**Computed formation energy, density of states near the Fermi level, mean nearest-neighbour distance and density across crystals of three elements**

In the following table, 14 crystals of three elements are compared by their formation energy, density of states near the Fermi level, mean nearest-neighbour distance and density, each value calculated with PBE+D3(BJ) in GPAW.

```
crystal   structure  formation energy (eV/atom)  DOS within 0.2 eV of the Fermi level (states/eV per atom)  mean nearest-neighbour distance (Å)  density (g/cm³)
ReAsF         P-6m2                       −0.11                                                       0.71                               2.4818            10.57
TiVS4          P2/m                       −1.19                                                       0.57                               2.3628             3.72
HfSbCl         P3m1                       −0.89                                                       0.55                               2.7340             8.04
NbVSe4         P2/m                       −0.76                                                       0.54                               2.5162             6.40
LiMo3Se6      P-3m1                       −0.53                                                       0.54                               2.5551             6.98
VPtSe4         P2/m                       −0.43                                                       0.50                               2.5068             7.77
TaWSe4        P-6m2                       −0.68                                                       0.43                               2.5638             9.16
CoSnH3         Cmcm                        0.17                                                       0.40                               1.4842             6.00
HfTeSe        P-6m2                       −0.90                                                       0.35                               2.7888             8.07
VSn2S6        P-3m1                       −0.62                                                       0.29                               2.5085             4.32
B3SbN4         Pmm2                       −0.01                                                       0.24                               1.4733             3.40
Pt3Se5S        P3m1                       −0.38                                                       0.23                               2.5024             9.69
ScNbSe4        P2/m                       −1.10                                                       0.21                               2.5923             5.67
CuSbSe2        Immm                        0.10                                                       0.19                               2.4037             5.30
```

A tendency can be seen for the mean nearest-neighbour distance to be smaller in crystals whose formation energy is higher. For LiMo3Se6 and TiVS4 the tendency does not hold. With −0.53 eV/atom, the formation energy of LiMo3Se6 is higher than the −1.19 eV/atom of TiVS4, yet its mean nearest-neighbour distance, 2.5551 Å, is larger than 2.3628 Å. Of all the entries, HfTeSe reaches the largest mean nearest-neighbour distance and B3SbN4 the smallest mean nearest-neighbour distance, at 2.7888 Å and 1.4733 Å respectively.